## Table of elastic constant C13 and density for crystals that contain mercury

The table holds the elastic constant C13 and density of 11 crystals that contain mercury. All values are my own calculations with PBEsol, run in GPAW.

```
crystal     structure  C13 (GPa)  density (g/cm³)
Hg4TeSe2S       P-42m       45.4              7.9
Hg4TeS3          P3m1       39.1              7.7
AlAgHg2Te4      I-42m       39.7              6.8
Zn2HgTe2Se      I-4m2       43.0              6.6
MgBeHg2Te4       P3m1       28.9              6.3
Zn2HgSe2S       I-4m2       55.1              6.2
Zn2HgTeS2        P3m1       41.1              6.1
BeHgS2            R3m       53.0              5.9
NaLiHgTe2       P-4m2       23.8              5.4
Mg2HgSe2S       I-4m2       46.1              4.7
Mg3HgSe2S2       P3m1       37.9              4.1
```

- The highest density here belongs to Hg4TeSe2S, at 7.9 g/cm³. At the other end is Mg3HgSe2S2, with 4.1 g/cm³.
- I see no clear relation between the elastic constant C13 and the density in this table.
- Hg4TeSe2S and Mg2HgSe2S are almost equal in elastic constant C13, at 45.4 GPa and 46.1 GPa. Their densities, 7.9 g/cm³ and 4.7 g/cm³, are not.
- The 3 crystals that contain magnesium have a mean density of 5.0 g/cm³, the others one of 6.6 g/cm³.